Here we have 15 crystals that contain manganese. Their net spin moment per atom and density of states near the Fermi level were computed with LDA, using CP2K 2026.2. The crystal structures had been relaxed beforehand, using PBEsol. The mean atomic mass simply comes from the formula and is not an output of the calculations.

| crystal | structure | net moment per atom (μB) | mean atomic mass (u) | DOS within 0.2 eV of the Fermi level (states/eV per atom) |
|---|---|---|---|---|
| MnB | Cmcm | 0.88 | 32.9 | 0.492 |
| Ti2MnCuO6 | R3 | 0.40 | 31.0 | 0.295 |
| MnHgTeSe | P3m1 | 1.23 | 115.5 | 0.111 |
| MnFeCoNi | Pmm2 | 0.95 | 57.1 | 1.191 |
| MnCdCoSi | P4mm | 0.64 | 63.6 | 0.398 |
| MnCoO3 | R-3 | 1.20 | 32.4 | 0.681 |
| Mn2GaCo4Ge | R-3m | 1.14 | 61.0 | 0.432 |
| La2MnNiS6 | Fm-3m | 0.35 | 58.4 | 0.363 |
| Mn2GaCo4Pb | R-3m | 1.16 | 77.8 | 0.521 |
| MnS | NiAs type | 0.00 | 43.5 | 0.310 |
| MnSiSb2 | P3m1 | 0.92 | 81.6 | 0.453 |
| MnNiSbI | P3m1 | 0.82 | 90.6 | 0.552 |
| Mn2GaCo4Si | R-3m | 1.13 | 55.4 | 0.397 |
| MnCo2Si | Heusler | 1.25 | 50.2 | 0.294 |
| MnCoNi2 | Pmmm | 1.39 | 57.8 | 1.123 |

The highest density of states near the Fermi level in the table belongs to MnFeCoNi (1.191 states/eV per atom), the lowest to MnHgTeSe (0.111 states/eV per atom). The density of states near the Fermi level and the net spin moment per atom appear to vary independently across this table. Among the crystals that contain nickel, 4 in number, the mean density of states near the Fermi level is 0.807 states/eV per atom. For the other crystals it is 0.399 states/eV per atom.